## Results for point defects in crystals that contain calcium: distance to the site's neighbours and change in volume per atom

The table below lists distance to the site's neighbours and change in volume per atom for 13 point defects in crystals that contain calcium. All values were calculated with SevenNet-l3i5 in SevenNet 0.13.0.

```json
[
  {"crystal": "CaNi2", "crystal structure": "cubic Laves", "defect": "25% Mn", "mean distance to neighbours (Å)": 2.54, "change in volume (%)": 5.332},
  {"crystal": "Ca2NiN2", "crystal structure": "I4/mmm", "defect": "As-doped, cell of 30 atoms", "mean distance to neighbours (Å)": 2.14, "change in volume (%)": 4.833},
  {"crystal": "CaF2", "crystal structure": "I4/mmm", "defect": "12.5% O, −2% biaxial strain in the (001) plane", "mean distance to neighbours (Å)": 2.40, "change in volume (%)": 1.866},
  {"crystal": "CaAl2Si2", "crystal structure": "P-3m1", "defect": "16.7% Ga", "mean distance to neighbours (Å)": 2.57, "change in volume (%)": 1.491},
  {"crystal": "CaScPt4", "crystal structure": "F-43m", "defect": "Sr-doped, cell of 24 atoms", "mean distance to neighbours (Å)": 3.26, "change in volume (%)": 1.074},
  {"crystal": "CaSe", "crystal structure": "rock salt", "defect": "Pb-doped, cell of 32 atoms", "mean distance to neighbours (Å)": 3.06, "change in volume (%)": 1.058},
  {"crystal": "CaFe2Si4O12", "crystal structure": "C2", "defect": "N-doped, cell of 38 atoms", "mean distance to neighbours (Å)": 1.73, "change in volume (%)": 0.171},
  {"crystal": "Ca4Bi2O", "crystal structure": "I4/mmm", "defect": "25% Te", "mean distance to neighbours (Å)": 3.32, "change in volume (%)": -0.020},
  {"crystal": "Ca2HN", "crystal structure": "P-3m1", "defect": "O-doped, cell of 36 atoms", "mean distance to neighbours (Å)": 2.44, "change in volume (%)": -0.220},
  {"crystal": "Ca3SbN", "crystal structure": "Pm-3m", "defect": "As-doped, cell of 35 atoms", "mean distance to neighbours (Å)": 3.41, "change in volume (%)": -0.852},
  {"crystal": "CaAs2O6", "crystal structure": "P-31m", "defect": "Si-doped, cell of 27 atoms", "mean distance to neighbours (Å)": 1.81, "change in volume (%)": -1.644},
  {"crystal": "CaH2CClO3", "crystal structure": "C2/m", "defect": "Sc-doped, cell of 32 atoms", "mean distance to neighbours (Å)": 2.37, "change in volume (%)": -2.316},
  {"crystal": "Ca2AuN", "crystal structure": "Cmcm", "defect": "6.25% Ti", "mean distance to neighbours (Å)": 1.89, "change in volume (%)": -2.438}
]
```

The distance to the site's neighbours of As-doped Ca3SbN is the largest in the set (3.41 Å). The distance to the site's neighbours of N-doped CaFe2Si4O12 is the smallest (1.73 Å). There is no clear trend between the distance to the site's neighbours and the change in volume per atom here. With 2.54 Å and 2.57 Å, CaNi2 with 25% Mn and CaAl2Si2 with 16.7% Ga match in distance to the site's neighbours. In change in volume per atom they differ, at 5.332 % and 1.491 %.